For 8 crystals of space group Fd-3m, the minimum direct gap and lattice parameter a were computed at the TPSS level in VASP and are listed here. Unlike the other columns, the mean atomic mass followed directly from the formula.

| crystal | minimum direct gap (eV) | a (Å) | mean atomic mass (u) |
|---|---|---|---|
| CO2 | 3.970 | 6.351 | 14.7 |
| SiO2 | 5.764 | 7.448 | 20.0 |
| GeO2 | 3.068 | 7.957 | 34.9 |
| Ge3N4 | 1.806 | 8.335 | 39.1 |
| Zr3N4 | 0.826 | 9.158 | 47.1 |
| SnO2 | 1.517 | 8.935 | 50.2 |
| Sn3N4 | 0.356 | 9.102 | 58.9 |
| Hf3N4 | 1.118 | 9.055 | 84.5 |

In most cases, the crystals with the larger minimum direct gap showed the smaller lattice parameter a. The trend did not hold for SiO2 and CO2: SiO2 had the larger minimum direct gap (5.764 eV, against 3.970 eV for CO2), but its lattice parameter a, 7.448 Å, was larger than that of CO2, 6.351 Å. The 4 crystals that contain oxygen had a mean lattice parameter a of 7.673 Å, the others one of 8.912 Å.